**Calculated values of longitudinal speed of sound and elastic constant C13 for crystals that contain molybdenum**

The table lists the longitudinal speed of sound and elastic constant C13 of 9 crystals that contain molybdenum, calculated with r2SCAN in VASP 6.6.1.

| crystal | structure | longitudinal speed of sound (km/s) | C13 (GPa) |
|---|---|---|---|
| MoN2 | P6_3/mmc | 9.393 | 196.56 |
| MoB2 | P6/mmm | 8.516 | 237.21 |
| NbMoC2 | P4/mmm | 8.484 | 153.03 |
| NbMoN2 | P-6m2 | 8.417 | 213.01 |
| MoN | WC type | 8.225 | 238.06 |
| TiMoN2 | P4/mmm | 8.213 | 164.86 |
| ZrMoCN | P4/mmm | 8.120 | 108.89 |
| Al10WMo | P312 | 7.482 | 63.27 |
| MoO3 | P4/nmm | 7.137 | 60.54 |

A higher elastic constant C13 is, in most cases, accompanied by a higher longitudinal speed of sound. Compared with MoN2, MoN has a higher elastic constant C13 (238.06 GPa against 196.56 GPa) but a lower longitudinal speed of sound (8.225 km/s against 9.393 km/s), contrary to the trend. Values of the longitudinal speed of sound lie between 7.137 km/s, for MoO3, and 9.393 km/s, for MoN2.